# Crystals that contain magnesium: band gap and effective electron mass

The values of band gap and effective electron mass in the table come from WC calculations in SIESTA 5.4.2 on 8 crystals that contain magnesium. Before these calculations, we relax the crystal structures with PBEsol. We derive the mean atomic mass from the formula, not from the calculations.

```
crystal           band gap (eV)  electron mass (mₑ)  mean atomic mass (u)
Mg4Pb4SeS7 (Cm)           1.315                0.62                  76.8
MgZnPI (Pc)               0.960                0.18                  61.9
Mg2PI (R3m)               1.117                0.18                  51.6
MgZn4O5 (I-4m2)           1.157                0.19                  36.6
MgGeO3 (C2/m)             2.355                0.30                  29.0
Mg4SiGeO8 (P3m1)          3.901                0.40                  23.3
MgSiN2 (Pna2_1)           4.150                0.35                  20.1
Mg2SiO4 (spinel)          4.847                0.38                  20.1
```

Where the band gap is larger, the effective electron mass is usually larger too. One exception involves MgSiN2 and Mg4Pb4SeS7. The band gap of MgSiN2 is larger (4.150 eV against 1.315 eV), but its effective electron mass is smaller (0.35 mₑ against 0.62 mₑ).

These results leave open whether all of the crystals can be made. Several exist only on paper.